### Density of states near the Fermi level and work function computed for films that contain silicon

The data set contains 9 films that contain silicon. For each, the density of states near the Fermi level and work function were calculated with PW91, using VASP 6.6.1. Structural relaxation was carried out separately, with PBEsol, before the properties were computed.

```
crystal,crystal structure,film,DOS within 0.2 eV of the Fermi level (states/eV per atom),work function (eV)
CoSi2(110),fluorite,9.4 Å,0.5,4.89
CoPtSi2(010),Pmc2_1,17.7 Å,0.3,4.76
Ni2Si(100),Pnma,9.8 Å,0.5,4.70
NiSi2(111),fluorite,15.6 Å,0.3,4.63
CoNiSiGe(100),P2_1,9.0 Å,0.5,4.57
NbSi2(0001),P6_222,10.9 Å,0.8,4.09
HfTiSi2(100),Pmn2_1,5.5 Å,0.5,3.97
TiSi(010),Cmmm,16.5 Å,0.6,3.61
LaFeSi(100),–,"8 Å, La at the surface",1.2,3.23
```

As a tendency, the density of states near the Fermi level is lower for crystals whose work function is larger. CoSi2(110) and NiSi2(111) run against the tendency: with a work function of 4.89 eV against 4.63 eV, CoSi2(110) has the larger work function, whereas its density of states near the Fermi level, 0.5 states/eV per atom against 0.3 states/eV per atom, is higher. The 3 crystals that contain cobalt have a mean work function of 4.74 eV, compared with 4.04 eV for the others. The work function ranges from 3.23 eV for LaFeSi(100) to 4.89 eV for CoSi2(110).